For 6 crystals of space group P-6m2 that contain arsenic, the formation energy, density, net spin moment per atom and volume per atom were calculated with PBE. The calculations were done in GPAW. The table shows the results.

| crystal | formation energy (eV/atom) | density (g/cm³) | net moment per atom (μB) | volume per atom (Å³) |
|---|---|---|---|---|
| KMoAsCl2 | -0.82 | 3.4 | 0.24 | 27.478 |
| Mn4AsP3 | -0.40 | 5.9 | 1.07 | 13.699 |
| Mn4SbAs3 | -0.14 | 6.9 | 1.45 | 17.013 |
| MgMn6Ga3As3 | -0.18 | 6.9 | 0.97 | 14.556 |
| Mn4Sb3As | -0.04 | 7.1 | 1.56 | 19.201 |
| Mn4Bi3As | 0.16 | 8.9 | 1.71 | 21.471 |

The largest volume per atom in the table belongs to KMoAsCl2 (27.478 Å³). The smallest volume per atom belongs to Mn4AsP3 (13.699 Å³). I could not find a clear trend between the formation energy and the volume per atom in this table. With PBE, volumes tend to be slightly too large. The densities then tend to be slightly too small.